Below are the density of states near the Fermi level and lattice parameter a of 14 crystals of space group P-3m1 that contain nitrogen. They were calculated with PBEsol. The program was the unnamed code. The mean atomic mass is not a result of the calculations. It follows from the formula of each crystal.

| crystal | mean atomic mass (u) | DOS within 0.2 eV of the Fermi level (states/eV per atom) | a (Å) |
|---|---|---|---|
| Ti4Mo2CN | 51.17 | 0.861 | 2.90 |
| Zr2WN3 | 68.05 | 0.436 | 3.17 |
| Fe2N3 | 30.74 | 0.413 | 2.74 |
| Na2MnN2 | 25.79 | 0.370 | 2.97 |
| Zr2HfN3 | 67.16 | 0.304 | 3.21 |
| AlWN2 | 59.71 | 0.234 | 2.82 |
| VMoN2 | 43.73 | 0.465 | 2.78 |
| V2N3 | 28.78 | 0.471 | 2.78 |
| Hf2TiN3 | 74.48 | 0.331 | 3.13 |
| Ti2RuC2N | 39.14 | 0.631 | 3.08 |
| Hf2CN | 95.75 | 0.292 | 3.17 |
| CrMoN2 | 43.99 | 0.651 | 2.76 |
| MnAg2N2 | 59.74 | 0.394 | 2.88 |
| HfTi2CN2 | 52.37 | 0.332 | 3.09 |

No crystal in the table has a lattice parameter a above that of Zr2HfN3, which is 3.21 Å. None has a lattice parameter a below that of Fe2N3, which is 2.74 Å. Where the mean atomic mass is higher, the lattice parameter a is usually larger too.

CrMoN2 and Na2MnN2 go against this tendency. The mean atomic mass of CrMoN2 is higher, at 43.99 u against 25.79 u. Yet its lattice parameter a is smaller, at 2.76 Å against 2.97 Å. The 4 crystals that contain hafnium have a mean lattice parameter a of 3.15 Å. The remaining crystals have a mean of 2.89 Å.